Scope: 7 crystals of four elements. Quantities: degree of spin polarisation near the Fermi level, mean nearest-neighbour distance and density. Method: PBEsol, run in Quantum ESPRESSO 7.5.

| crystal | structure | degree of spin polarisation (%) | mean nearest-neighbour distance (Å) | density (g/cm³) |
|---|---|---|---|---|
| CrCoTeSe | P3m1 | 4 | 2.57 | 7.442 |
| Cs2NaCoF6 | Fm-3m | 100 | 2.21 | 4.742 |
| Hf2Nb2CrN5 | I4/mmm | 14 | 2.11 | 10.450 |
| La2CdMoO6 | R-3 | 100 | 2.10 | 7.071 |
| TaNbCrN3 | Imm2 | 40 | 2.10 | 10.280 |
| SrCaMn2O5 | Pmmm | 39 | 2.03 | 4.976 |
| KYCu2O4 | Amm2 | 9 | 1.98 | 5.054 |

CrCoTeSe has the largest mean nearest-neighbour distance in the table, 2.57 Å, and KYCu2O4 the smallest, 1.98 Å. The data give no clear link between the mean nearest-neighbour distance and the density.